### Films that contain phosphorus: mean nearest-neighbour distance and band gap

The table below gives the mean nearest-neighbour distance and band gap of 16 films that contain phosphorus, calculated with r2SCAN in the unnamed plane-wave code.

```
crystal           crystal structure                    film  mean nearest-neighbour distance (Å)  band gap (eV)
Al5SbAs3P(11-20)                R3m                   4.0 Å                                 2.39            2.3
AlGa3P2N2(010)                   Cm                   8.8 Å                                 2.01            1.7
AlGa2In2P5(010)                  Cm                   7.9 Å                                 2.38            1.6
Al5As3P2(11-20)                 R3m                   8.0 Å                                 2.38            1.6
Ga5As2P3(11-20)                 R3m                   7.9 Å                                 2.35            1.4
BaCdPF(100)                  P4/nmm                  10.9 Å                                 2.59            1.2
InHgPSe(11-20)                  R3m                  12.6 Å                                 2.52            1.0
Ga6Sb2AsP3(100)                  C2                   6.1 Å                                 2.40            0.7
Ga5Bi3P2(110)                     –  11 Å, P at the surface                                 2.54            0.0
RuP3(001)                       P-1                  18.1 Å                                 2.22            0.0
LaNiBP(100)                  P4/nmm                  12.1 Å                                 2.17            0.0
CoP2(001)                    P2_1/c                  10.2 Å                                 2.16            0.0
MoP(10-10)                NiAs type                  14.0 Å                                 2.40            0.0
SrPdP(11-20)               P6_3/mmc                   4.1 Å                                 2.54            0.0
LaNi2P2(100)                 I4/mmm                   5.9 Å                                 2.35            0.0
HfP(11-20)                 P6_3/mmc                   5.4 Å                                 2.49            0.0
```

Across these crystals, the band gap and the mean nearest-neighbour distance vary without any clear relation to each other. Of the crystals in the table, BaCdPF(100) has the largest mean nearest-neighbour distance, at 2.59 Å, and AlGa3P2N2(010) has the smallest mean nearest-neighbour distance, at 2.01 Å.